## Point defects in crystals that contain magnesium: outward shift of the neighbours and gap between filled and empty levels

Below you'll find outward shift of the neighbours and gap between filled and empty levels for 9 point defects in crystals that contain magnesium. These are calculated values (PBE, run in VASP).

```
crystal	crystal structure	defect	mean outward shift of neighbours (Å)	gap between filled and empty levels (eV)
MgZnRh4O8	F-43m	O vacancy (next to 3 Rh and 1 Zn), cell of 27 atoms	-0.18	0.7
Mg3HgSe2S2	Pmm2	Se-on-Hg antisite, cell of 32 atoms	-0.01	1.2
Mg7ZnO8	C2/m	O vacancy (site 1 of 4), cell of 31 atoms	0.01	1.3
Mg8SeS7	P3m1	Mg vacancy (site 7 of 8), cell of 47 atoms	0.13	0.0
Mg4Te3Se	Cm	Se vacancy, cell of 31 atoms	-0.08	1.4
MgZnGeO4	I2_12_12_1	Ge-on-Zn antisite, cell of 28 atoms	0.15	1.4
MgTe	rock salt	Mg vacancy, cell of 53 atoms	0.08	0.0
Mg3PN	Pnma	P-on-N antisite, cell of 40 atoms	0.22	1.3
MgMnF4	Cmmm	Mg-on-Mn antisite, cell of 24 atoms	-0.09	2.6
```

The outward shift of the neighbours ranges from -0.18 Å for the O vacancy in MgZnRh4O8 up to 0.22 Å for the P-on-N antisite in Mg3PN. As far as this table goes, the gap between filled and empty levels doesn't follow the outward shift of the neighbours in any consistent way.